Calculated reflectance at 589 nm and extinction coefficient at 193 nm for crystals that contain silicon

For 11 crystals that contain silicon, the table reports the reflectance at 589 nm and extinction coefficient at 193 nm. These are calculated values: VASP 6.6.1 was used with SCAN throughout. The column with the mean atomic mass is derived from the formula of each crystal rather than calculated.

| crystal | structure | reflectance at 589 nm (%) | extinction coefficient at 193 nm | mean atomic mass (u) |
|---|---|---|---|---|
| MgSiO3 | Cmcm | 8 | 0.053 | 20.1 |
| Cd2Si | antifluorite | 56 | 1.921 | 84.3 |
| MgCd7Si4 | P-43m | 57 | 1.989 | 77.0 |
| Mg3Cd5Si4 | P-43m | 54 | 2.074 | 62.3 |
| Mg7CdSi4 | P-43m | 47 | 2.204 | 32.9 |
| Mg2Si | antifluorite | 44 | 2.210 | 25.6 |
| SiSnAs2 | I-42d | 55 | 2.240 | 74.2 |
| RuSi2 | P4/mmm | 34 | 2.541 | 52.4 |
| FeRuSi4 | Pmma | 41 | 2.815 | 44.9 |
| FeSi2 | P4/mmm | 46 | 3.185 | 37.3 |
| WSi2 | P6_222 | 55 | 3.635 | 80.0 |

Looking at the reflectance at 589 nm and the mean atomic mass side by side, the two tend to rise together. Compare Mg7CdSi4 with RuSi2. Although Mg7CdSi4 has the higher reflectance at 589 nm (47 %, against 34 % for RuSi2), its mean atomic mass of 32.9 u is lower than the 52.4 u of RuSi2. The reflectance at 589 nm ranges from 8 % for MgSiO3 to 57 % for MgCd7Si4.